This table lists the effective hole mass and band gap of 7 crystals that contain gallium, which I calculated with r2SCAN+rVV10 in the unnamed code. All structures come from an earlier relaxation with r2SCAN, and I used them as they were. The column with the mean atomic mass comes from the formulas, not from the calculations.

```
crystal         structure  hole mass (mₑ)  band gap (eV)  mean atomic mass (u)
AlGa4Sb5              R3m            0.08          0.531                  91.5
Al2GaIn2As5           R3m            0.16          0.600                  72.8
AlGa4As5              R3m            0.14          1.111                  68.0
Al3Ga2In3As2P6         P1            0.31          1.463                  56.3
Al5Ga2InAs2P6          P1            0.34          1.789                  45.3
AlGa4P5               R3m            0.25          1.809                  46.1
AlGa4N5               R3m            0.48          2.470                  37.6
```

- I see a tendency for crystals with a larger effective hole mass to have a lower mean atomic mass, with some exceptions.
- Compare Al2GaIn2As5 with AlGa4As5. With 0.16 mₑ against 0.14 mₑ, Al2GaIn2As5 has a larger effective hole mass, yet its mean atomic mass of 72.8 u is higher than the 68.0 u of AlGa4As5.
- I find the largest effective hole mass for AlGa4N5 (0.48 mₑ) and the smallest effective hole mass for AlGa4Sb5 (0.08 mₑ).
- In the series AlGa4N5 0.48 mₑ, AlGa4P5 0.25 mₑ, AlGa4As5 0.14 mₑ, AlGa4Sb5 0.08 mₑ, only one element changes, moving down a group of the periodic table, and the effective hole mass falls at every step.

Whether each of these crystals can be made is not something these calculations can tell. A few exist only on paper.